For 11 sheets that contain oxygen, the table gives band gap and energy above the bulk as calculated with PBE+D3(BJ) in VASP.

| crystal | form | band gap (eV) | energy above the bulk (J/m²) |
|---|---|---|---|
| AsPO4 | 2 layers | 4.1 | 0.883 |
| MgZnH4O4 | 2 layers | 2.6 | 0.599 |
| NbSeO | 2 layers | 0.0 | 0.514 |
| TaNbS2O2 | 2 layers | 0.0 | 0.481 |
| PtO2 | 2 layers | 1.5 | 0.475 |
| VOF | 2 layers | 0.0 | 0.420 |
| ZrHfTeO3 | 2 layers | 1.0 | 0.389 |
| Sr2CuI2O2 | 3 layers | 0.0 | 0.344 |
| NiO2 | 2 layers | 1.0 | 0.337 |
| LuScBr2O2 | 2 layers | 2.8 | 0.335 |
| As2O3 | 3 layers | 3.6 | 0.220 |

The energy above the bulk does not follow the band gap in any clear way across these crystals. At the top of the range, AsPO4 reaches an energy above the bulk of 0.883 J/m². At the bottom stands As2O3 with 0.220 J/m².